# Computed band gaps in crystals of four elements

Using GPAW with HSE06@PBE, I calculated the band gaps of 9 crystals of four elements, as listed below. The geometries came from an earlier relaxation with PBE. I took the mean atomic mass directly from the formula, as it did not come out of the calculations.

| crystal | band gap (eV) | mean atomic mass (u) |
|---|---|---|
| CaYGaO4 (I4mm) | 5.59 | 37.5 |
| Hf2SiGeO8 (Cmm2) | 4.39 | 48.8 |
| Sr2MgMoO6 (I4/m) | 3.98 | 39.1 |
| AlGa2BN4 (Cm) | 3.94 | 29.2 |
| HfSi2PbO8 (I-4m2) | 2.68 | 47.5 |
| Tl9SbAs2S9 (P3m1) | 1.95 | 114.3 |
| BaZrAg2Te4 (Cmm2) | 1.93 | 119.3 |
| Ba2ZrHfS6 (P4/mmm) | 1.58 | 73.7 |
| CsInSO (Pmm2) | 1.21 | 73.9 |

Crystals with a larger band gap mostly had a lower mean atomic mass. Hf2SiGeO8 and AlGa2BN4 did not fit this. The band gap of Hf2SiGeO8 was larger (4.39 eV against 3.94 eV), but its mean atomic mass was higher, 48.8 u against 29.2 u. Tl9SbAs2S9 and Ba2ZrHfS6 broke the trend as well: Tl9SbAs2S9 had the larger band gap (1.95 eV against 1.58 eV), yet its mean atomic mass was higher than that of Ba2ZrHfS6 (114.3 u against 73.7 u). The smallest band gap belonged to CsInSO (1.21 eV) and the largest band gap to CaYGaO4 (5.59 eV).